**Calculated minimum optical phonon frequency, maximum zone-centre phonon frequency without LO shift and volume per atom of crystals of space group P6/mmm**

For 8 crystals of space group P6/mmm, the minimum optical phonon frequency, maximum zone-centre phonon frequency without LO shift and volume per atom were computed with CHGNet 0.3.0 using the chgnet package, and the results are given in the table.

```
crystal  min. optical phonon at Γ (cm⁻¹)  max. phonon at Γ, no LO shift (cm⁻¹)  volume per atom (Å³)
HfB2                               231.7                                   768                  10.0
NbB2                               121.0                                   497                   9.4
TiB2                               216.0                                   636                   8.6
ScB2                               280.2                                   569                  10.1
AlB2                                43.6                                   745                   8.5
YB2                                228.9                                   423                  12.2
PrHg2                               11.4                                    95                  26.5
Hf                                 −44.2                                    88                  22.1
```

There is a general tendency for the maximum zone-centre phonon frequency without LO shift to be lower when the volume per atom is larger. Against this tendency, the maximum zone-centre phonon frequency without LO shift of HfB2 is higher than that of TiB2, 768 cm⁻¹ as opposed to 636 cm⁻¹, even though HfB2 has the larger volume per atom of the two (10.0 Å³ as opposed to 8.6 Å³). Imaginary phonon frequencies appear in the table with a negative sign. Their presence means that the structure, as given, is not stable.